Data set of crystals of two elements: density, Poisson's ratio and elastic constant C44

For 12 crystals of two elements we calculated the density, Poisson's ratio and elastic constant C44 with r2SCAN+SOC, using VASP 6.6.1, and collected the results in the table below. The mean atomic mass in the table is not a result of the calculations. It follows directly from the formula.

```
crystal,structure,mean atomic mass (u),density (g/cm³),Poisson's ratio,C44 (GPa)
YPt3,Cu3Au type,169,16.265,0.32,95.17
TaAs,I4_1md,128,12.200,0.27,96.88
TaP,I4_1md,106,11.161,0.25,120.31
YPb3,Cu3Au type,178,10.269,0.40,19.86
ScIn3,Cu3Au type,97,7.118,0.33,23.03
InSb,wurtzite,118,5.571,0.29,17.75
AlN,rock salt,20,4.145,0.16,338.74
InF3,ReO3 type,43,4.007,0.33,14.11
AlF3,ReO3 type,21,3.008,0.25,59.33
YF3,ReO3 type,36,2.942,0.33,9.58
ScF3,ReO3 type,25,2.564,0.31,18.39
Mg2Si,antifluorite,26,2.010,0.16,50.94
```

The 3 crystals that contain yttrium have a mean Poisson's ratio of 0.35. The others have a mean of 0.26. As a rule, the Poisson's ratio is lower where the elastic constant C44 is higher. This is a tendency, not a strict law. Compare TaAs with Mg2Si. Although TaAs has the higher elastic constant C44 (96.88 GPa, against 50.94 GPa), its Poisson's ratio of 0.27 is higher than the 0.16 of Mg2Si.